## Crystals of space group R-3m: computed minimum direct gaps

Using Elk 10.4.9 at the LDA level, we obtain the minimum direct gaps of 11 crystals of space group R-3m, listed in the table. The structures come from a prior relaxation with r2SCAN. Unlike the other columns, the mean atomic mass results from the formula alone.

```
crystal  mean atomic mass (u)  minimum direct gap (eV)
CsBiTe2                   149                    1.090
Pb2SeS                    131                    0.288
Cs2O                       94                    1.358
SrHfN2                     74                    0.737
HfZnN2                     68                    2.554
RbYS2                      60                    2.787
NaTaN2                     58                    1.805
TiSn3S8                    55                    0.485
Na4HgP2                    51                    0.944
K4ZnP2                     41                    0.884
ScAlN2                     25                    2.447
```

The largest value of the minimum direct gap belongs to RbYS2 (2.787 eV) and the smallest to Pb2SeS (0.288 eV). We find no clear connection between the minimum direct gap and the mean atomic mass here. Averaging over the 4 crystals that contain nitrogen, we obtain a minimum direct gap of 1.886 eV. The remaining crystals average 1.119 eV.